# Results for crystals of space group R3m: mean nearest-neighbour distance and density

Below are the mean nearest-neighbour distance and density of 15 crystals of space group R3m. They were calculated, not measured. The method was PET-MAD-S 1.6, and the program was UPET 0.3.1. Mean atomic masses come from the formulas alone. No calculation was needed for them.

\begin{tabular}{lrrr}
\hline
crystal & mean nearest-neighbour distance (Å) & density (g/cm³) & mean atomic mass (u) \\
\hline
Si5Ge3 & 2.370 & 3.5 & 44.79 \\
Si3Ge4C & 2.245 & 4.2 & 48.35 \\
Ga5AsP4 & 2.366 & 4.4 & 54.74 \\
AlGa3As3P & 2.412 & 4.6 & 61.49 \\
Al2In3As5 & 2.537 & 4.9 & 77.30 \\
SrTiO3 & 2.068 & 5.1 & 36.70 \\
B5Sb2N3 & 1.791 & 5.2 & 33.96 \\
AlInSbN & 2.155 & 5.3 & 69.39 \\
AlInAsN & 2.137 & 5.5 & 57.68 \\
SnPbAs2 & 2.660 & 5.6 & 118.94 \\
MgZn3HgTe5 & 2.677 & 5.7 & 105.90 \\
HfSi4GeN8 & 1.861 & 6.0 & 33.97 \\
AgAuBr2 & 2.651 & 6.4 & 116.16 \\
GaAgBrN & 2.165 & 6.5 & 67.88 \\
SrCu4TeC & 2.363 & 6.9 & 68.77 \\
\hline
\end{tabular}

The mean nearest-neighbour distance ranges from 1.791 Å for B5Sb2N3 to 2.677 Å for MgZn3HgTe5. The table shows a tendency. A higher mean atomic mass usually comes with a larger mean nearest-neighbour distance. Compare AlInSbN with Si5Ge3. AlInSbN has the higher mean atomic mass of the two, 69.39 u against 44.79 u. Its mean nearest-neighbour distance is still smaller, 2.155 Å against 2.370 Å. This pair is an exception. A further counterexample is GaAgBrN compared with Ga5AsP4. The mean atomic mass of GaAgBrN is 67.88 u. The mean atomic mass of Ga5AsP4 is 54.74 u. Even so, the mean nearest-neighbour distance of GaAgBrN is smaller: 2.165 Å for GaAgBrN against 2.366 Å for Ga5AsP4.